Each row of the table is one of 11 crystals of space group R3m. The columns hold volume per atom, Young's modulus and maximum zone-centre phonon frequency without LO shift. These were obtained from calculations with PET-MAD-S 1.6 in UPET 0.3.1.

```
crystal     volume per atom (Å³)  Young's modulus (GPa)  max. phonon at Γ, no LO shift (cm⁻¹)
VWPC                       12.00                 275.90                                 653.6
Zn5SeS4                    20.21                  86.62                                 331.9
Si3Ge7                     21.99                 106.76                                 476.8
TaRe3Te4S4                 22.03                  74.69                                 391.0
Si2Ge7Sn                   23.49                  93.01                                 452.6
Si6SnPb                    23.97                  95.58                                 455.6
MgZn3HgSe5                 24.76                  59.19                                 321.4
CdHg4S5                    26.00                  34.58                                 281.8
SiGe2Pb                    26.46                  71.92                                 369.2
AlIn4As4P                  26.72                  72.57                                 366.3
ZnCdTe2                    31.75                  48.06                                 175.1
```

- The Young's modulus is highest for VWPC (275.90 GPa) and lowest for CdHg4S5 (34.58 GPa).
- In this table, a higher maximum zone-centre phonon frequency without LO shift tends to go with a higher Young's modulus. The tendency has exceptions.
- Compare SiGe2Pb with Zn5SeS4. The maximum zone-centre phonon frequency without LO shift is 369.2 cm⁻¹ for SiGe2Pb and 331.9 cm⁻¹ for Zn5SeS4, so it is higher for SiGe2Pb. The Young's modulus is 71.92 GPa for SiGe2Pb and 86.62 GPa for Zn5SeS4, which is lower for SiGe2Pb.